Crystals that contain iridium: net spin moments per atom

Below are 8 crystals that contain iridium with their net spin moments per atom. The values come from HSE06 calculations in VASP. Structural relaxation had been carried out beforehand with PBE. The mean atomic mass column is obtained from the formula, not from the calculations.

```
crystal            mean atomic mass (u)  net moment per atom (μB)
LiAg3Ir2O6 (C2/m)                    68                     0.167
Na4IrO4 (I4/m)                       39                     0.333
CdIrO3 (Cmcm)                        71                     0.200
Mn3IrN (P-4m2)                       74                     0.001
Mn3IrP (P-4m2)                       78                     0.000
Ba2LaIrO6 (R-3)                      70                     0.200
IrWO5 (Amm2)                         65                     0.158
Li4IrRuO6 (C2)                       35                     0.250
```

The net spin moment per atom ranges from 0.000 μB for Mn3IrP to 0.333 μB for Na4IrO4. There is a general tendency for the mean atomic mass to decrease as the net spin moment per atom increases. Compare CdIrO3 with IrWO5: the net spin moment per atom is 0.200 μB and 0.158 μB respectively, so CdIrO3 has the larger net spin moment per atom, yet its mean atomic mass is higher (71 u against 65 u).